Listed here are the bulk modulus, density, Debye temperature and Poisson's ratio of 16 crystals that contain titanium. All values were obtained from SevenNet-l3i5 calculations run in SevenNet.

```
crystal,structure,bulk modulus (GPa),density (g/cm³),elastic Debye temperature (K),Poisson's ratio
TiO2,Fd-3m,88.3,1.78,363,0.407
TiW6,C2/m,269.9,16.81,259,0.390
TiNbAl5Co,P4/mmm,123.9,4.55,353,0.385
Ti3Ru5,Im-3m,250.3,9.26,372,0.376
Sr2ZrTiO6,Amm2,124.9,4.93,384,0.365
Ti2MnCdO6,R-3,149.1,5.08,455,0.353
TiCoNiSi6,Imm2,136.1,4.39,446,0.350
Hf2TiN2O,I4/mmm,244.5,11.20,410,0.347
TiVSiC,R3m,195.9,4.74,549,0.345
Hf2TiNbN4,I-4m2,269.7,10.37,473,0.330
TiVO4,I4_1md,223.3,4.29,701,0.321
Ti3Ta3Al2C4,P3m1,183.9,8.30,456,0.296
Sr2Ti2P2OF2,I4/mmm,76.2,4.09,391,0.285
TiTaSi2Ge2,F222,152.7,7.69,424,0.281
SrTi2PbO6,Fm-3m,167.0,6.53,540,0.265
BaSrTiSnO6,F-43m,152.1,6.00,537,0.253
```

Of all entries, TiO2 has the highest Poisson's ratio, at 0.407, while BaSrTiSnO6 has the lowest Poisson's ratio, at 0.253. Debye temperature and Poisson's ratio run roughly against each other: the crystals with a higher Debye temperature mostly have a lower Poisson's ratio. Exceptions exist, such as TiVSiC compared with TiTaSi2Ge2. The Debye temperature of TiVSiC (549 K) is higher than that of TiTaSi2Ge2 (424 K), but its Poisson's ratio (0.345) is higher than 0.281. Although the Debye temperature is nearly equal for Sr2ZrTiO6 (384 K) and Sr2Ti2P2OF2 (391 K), their Poisson's ratio differs clearly: 0.365 against 0.285. The mean Poisson's ratio is 0.292 for the 4 crystals that contain strontium and 0.348 for all others in the table.